# Calculated volume per atom, longitudinal speed of sound and bulk modulus of crystals of space group P-6m2 that contain palladium

The following table collects calculated values of the volume per atom, longitudinal speed of sound and bulk modulus for 13 crystals of space group P-6m2 that contain palladium. Each value was obtained with EAM, as implemented in LAMMPS.

```
crystal,volume per atom (Å³),longitudinal speed of sound (km/s),bulk modulus (GPa)
Co3Pd,12.21,5.132,178
Co2NiPd,12.18,5.130,173
FeCo2Pd,12.30,4.897,160
CoNi2Pd,12.15,4.815,152
Fe2CoPd,12.35,4.786,155
Co2AgPd,13.74,4.771,161
CoNiPd2,13.23,4.711,164
Ni3Pd,12.14,4.710,141
Fe2Pd,12.91,4.566,137
Ni2Pd,12.54,4.542,137
Fe3Pd,12.69,4.491,127
Ag3Pd,16.49,3.837,113
Au3Pd,16.47,3.488,171
```

- The volume per atom ranges from 12.14 Å³ for Ni3Pd to 16.49 Å³ for Ag3Pd.
- In general, the volume per atom falls as the longitudinal speed of sound rises, though not in every case.
- FeCo2Pd and Ni3Pd run against this tendency. FeCo2Pd has the higher longitudinal speed of sound (4.897 km/s against 4.710 km/s), yet its volume per atom is larger (12.30 Å³ against 12.14 Å³).
- The tendency is broken once more by Co2AgPd in comparison with Ni2Pd. Of the two, Co2AgPd shows the higher longitudinal speed of sound, 4.771 km/s as opposed to 4.542 km/s. Its volume per atom of 13.74 Å³ is larger than that of Ni2Pd, which is 12.54 Å³.